The mean nearest-neighbour distance and surface energy shown below were computed for 16 films that contain arsenic using MACE-MPA-0 in MACE 0.3.16.

| crystal | crystal structure | film | mean nearest-neighbour distance (Å) | surface energy (J/m²) |
|---|---|---|---|---|
| In5AsP4(11-20) | R3m | 6.4 Å | 2.552 | 0.54 |
| MnPtAs(110) | half-Heusler | 8.4 Å | 2.562 | 1.00 |
| AlGa4As5(010) | Cm | 4.1 Å | 2.439 | 0.55 |
| PbSbAsO6(11-20) | P312 | 5.1 Å | 1.890 | 0.59 |
| RbFe2As2(101) | I4/mmm | 7.2 Å | 2.576 | 0.70 |
| CoAuAs2S2(100) | P2_1 | 11.8 Å | 2.335 | 0.59 |
| Ba2MgAs2(100) | Cmc2_1 | 4.5 Å | 2.806 | 0.50 |
| WAs(110) | I4_1md | 5.9 Å | 2.510 | 1.14 |
| AlGa2SbAs2(11-20) | P3m1 | 4.1 Å | 2.481 | 0.47 |
| BaNi2As2(001) | C2/m | 11.7 Å | 2.510 | 0.59 |
| GaIn2SbAs2(100) | Imm2 | 8.6 Å | 2.577 | 0.44 |
| Ga3InSb2AsP(010) | Cm | 8.4 Å | 2.488 | 0.43 |
| Al4GaSb2As3(11-20) | R3m | 8.3 Å | 2.520 | 0.51 |
| NaMgAs(001) | P4/nmm | 14.4 Å | 2.856 | 0.27 |
| LaNiIrAs2(100) | P4/nmm | 8.7 Å | 2.516 | 0.91 |
| CaGa2As2(11-20) | R-3m | 6.1 Å | 2.540 | 0.66 |

Among these crystals, WAs(110) has the highest surface energy, at 1.14 J/m², while NaMgAs(001) has the lowest, at 0.27 J/m². There is no evident connection here between the mean nearest-neighbour distance and the surface energy. Although the mean nearest-neighbour distance of WAs(110) (2.510 Å) is close to that of Ga3InSb2AsP(010) (2.488 Å), the surface energy is quite different: 1.14 J/m² for WAs(110) against 0.43 J/m² for Ga3InSb2AsP(010).